Calculated band gaps of crystals that contain oxygen

Calculated values of the band gaps for 14 crystals that contain oxygen are summarized below. The calculations used LDA as implemented in ABINIT. The crystal structures had been relaxed with rev-vdW-DF2 before these calculations. The mean atomic mass in the table is not a result of the calculations but follows directly from the formula.

| crystal | structure | mean atomic mass (u) | band gap (eV) |
|---|---|---|---|
| NaPO3 | R3m | 20.39 | 2.6 |
| Mg3GeO4 | Cm | 26.19 | 2.0 |
| MgGeO2 | P4mm | 32.23 | 1.5 |
| GaCuO2 | Cmc2_1 | 41.32 | 0.0 |
| MgGe2SnO4 | I4mm | 44.03 | 0.9 |
| WMo3O8 | P-6m2 | 49.97 | 0.5 |
| GeSnO2 | Cmc2_1 | 55.83 | 1.4 |
| PbTiO3 | P4mm | 60.61 | 1.7 |
| MgPbO2 | P4mm | 65.88 | 1.8 |
| SnO | P4/nmm | 67.35 | 0.2 |
| SnO | rock salt | 67.35 | 0.0 |
| SnPbO2 | Cmc2_1 | 89.48 | 1.4 |
| PbO | Pbcm | 111.60 | 1.9 |
| PbO | P4/nmm | 111.60 | 1.2 |

For these crystals, knowing the band gap says little about the mean atomic mass.